This table gives calculated minimum direct gaps for 9 crystals of two elements. The calculations used G0W0@LDA and were run in ABINIT 10.8.3. For the relaxation of the structures, which was done first, PBEsol was used. The mean atomic mass is not a calculated result but follows directly from the chemical formula.

```
crystal     structure  mean atomic mass (u)  minimum direct gap (eV)
CuBr      zinc blende                    72                      1.4
AgH          wurtzite                    54                      2.6
MgTe        rock salt                    76                      3.2
Na2Te    antifluorite                    58                      3.4
MgSe        rock salt                    52                      3.6
MgS         rock salt                    28                      5.2
KBr         rock salt                    60                      7.0
MgO         rock salt                    20                      7.5
ScF3        ReO3 type                    25                     11.7
```

At 11.7 eV, ScF3 has the largest minimum direct gap in the table, and CuBr, at 1.4 eV, has the smallest. A larger minimum direct gap tends to go with a lower mean atomic mass, although the relation is not strict. Against this tendency, the mean atomic mass of KBr is higher than that of AgH, 60 u as opposed to 54 u, even though KBr has the larger minimum direct gap of the two (7.0 eV as opposed to 2.6 eV).